Here you find 10 crystals of 5 elements with their mean nearest-neighbour distance, density, band gap and formation energy, each calculated with r2SCAN in GPAW.

| crystal | structure | mean nearest-neighbour distance (Å) | density (g/cm³) | band gap (eV) | formation energy (eV/atom) |
|---|---|---|---|---|---|
| AlIn2BSb2As2 | Amm2 | 2.4267 | 5.3 | 0.00 | -0.03 |
| Cd2Ge2Te2SeS | Pmm2 | 2.6602 | 5.9 | 0.00 | -0.32 |
| ZrWSn2Se4S4 | P2 | 2.5243 | 5.3 | 0.00 | -0.72 |
| HfTa2NbV2C4 | Pm | 2.1396 | 10.6 | 0.00 | -0.66 |
| ZrHfTi2Si4Ge4 | P2 | 2.6039 | 6.6 | 0.00 | -0.45 |
| HfTa2NbV2C4 | Pc | 2.1402 | 10.6 | 0.00 | -0.66 |
| CsRbPdIBr5 | Imm2 | 2.8118 | 4.5 | 0.46 | -1.26 |
| AlGa2In2SbAs4 | Cm | 2.5091 | 5.2 | 0.65 | -0.41 |
| CaZrTiPbO6 | I-4 | 2.0947 | 6.3 | 2.90 | -3.03 |
| Cs2BaSnBr2Cl4 | I4/mmm | 3.1017 | 3.4 | 3.57 | -2.03 |

Sort the table by mean nearest-neighbour distance, and the density mostly decreases along it. Cd2Ge2Te2SeS and AlGa2In2SbAs4 go against the tendency. The mean nearest-neighbour distance of Cd2Ge2Te2SeS is larger (2.6602 Å, compared with 2.5091 Å), and still its density is higher: 5.9 g/cm³ compared with 5.2 g/cm³.